## Films that contain hydrogen, band gap and electron affinity from calculation

This table gives band gap and electron affinity for 8 films that contain hydrogen, all values calculated with HSE06@PBE in GPAW. All structures are those obtained by prior relaxation with PBEsol.

| crystal | crystal structure | film | band gap (eV) | electron affinity (eV) |
|---|---|---|---|---|
| Si3GeH(010) | – | 13 Å, H-capped, H at the surface | 1.15 | 3.592 |
| RbH(110) | rock salt | 16.8 Å | 3.12 | 0.772 |
| LaAlH6(11-20) | R-3m | 16.1 Å | 3.20 | 2.687 |
| NaLi2H3(10-10) | P-3m1 | 13.1 Å | 3.79 | 1.035 |
| AlH3(010) | Pnnm | 11.0 Å | 3.97 | 2.985 |
| NaHO(010) | P2_1/m | 8.4 Å | 4.31 | 1.339 |
| Mg2OsH6(111) | Fm-3m | 7.6 Å | 4.45 | 1.484 |
| BaSrH2Cl2(100) | – | 9 Å, Sr at the surface | 5.13 | 1.215 |

RbH(110) has the smallest electron affinity (0.772 eV), and Si3GeH(010) the largest (3.592 eV). No consistent connection between electron affinity and band gap appears in the table.